**Table: effective electron mass, effective hole mass and mean nearest-neighbour distance for crystals of three elements**

Runs with r2SCAN+rVV10 in the unnamed plane-wave code give the effective electron mass, effective hole mass and mean nearest-neighbour distance of 7 crystals of three elements shown below. Unlike the other values, the mean atomic mass follows directly from the formula.

| crystal | electron mass (mₑ) | hole mass (mₑ) | mean nearest-neighbour distance (Å) | mean atomic mass (u) |
|---|---|---|---|---|
| GeSnO2 (P4mm) | 0.26 | 1.1 | 2.1074 | 55.8 |
| Ge2SeS (P2_1/m) | 0.28 | 0.9 | 2.4604 | 64.1 |
| CdSn5S6 (Pm) | 0.37 | 0.3 | 2.6175 | 74.9 |
| AgPN2 (I-42d) | 0.47 | 1.3 | 1.8264 | 41.7 |
| HfGeO4 (P-3m1) | 0.47 | 1.6 | 1.7977 | 52.5 |
| Ca3MnO4 (P4/mmm) | 0.80 | 0.9 | 2.2653 | 29.9 |
| V2MoO8 (Cm) | 1.33 | 2.6 | 1.7180 | 29.6 |

Across the table, effective electron masses and mean atomic masses mostly move in opposite directions. Compare CdSn5S6 with GeSnO2: the effective electron mass of CdSn5S6 is larger at 0.37 mₑ (against 0.26 mₑ), but its mean atomic mass of 74.9 u is higher than the 55.8 u of GeSnO2. Splitting the table gives a mean effective electron mass of 0.34 mₑ for the 3 crystals that contain germanium and 0.74 mₑ for the rest.